**Calculated band gaps of crystals of two elements**

We calculated the band gaps of 18 crystals of two elements with HSEsol, running VASP, and the values are set out in the table below. The crystal structures had been relaxed beforehand with rev-vdW-DF2. The mean atomic mass was derived from the formula of each crystal rather than from the calculations.

```
crystal            mean atomic mass (u)  band gap (eV)
PbTe (Cmcm)                       167.4          0.990
PbI2 (P6_3mc)                     153.7          2.852
WTe2 (P6_3/mmc)                   146.3          1.193
PbSe (Cmcm)                       143.1          1.184
PdTe2 (CdI2 type)                 120.5          0.000
FeI2 (CdI2 type)                  103.2          0.000
PbF2 (Pnma)                        81.7          5.492
GeSe (NiAs type)                   75.8          0.000
GeSe (wurtzite)                    75.8          1.248
FeBr2 (CdI2 type)                  71.9          0.000
FeSe (rock salt)                   67.4          0.000
ZnCl2 (CdI2 type)                  45.4          5.553
NiCl2 (CdI2 type)                  43.2          3.854
MnCl2 (R-3m)                       41.9          4.380
CrS2 (CdI2 type)                   38.7          0.000
TiS2 (CdI2 type)                   37.3          0.388
MoO3 (P2_1/m)                      36.0          2.958
MgO (P4/mmm)                       20.2          3.241
```

Between the mean atomic mass and the band gap, no clear relation could be made out for these crystals.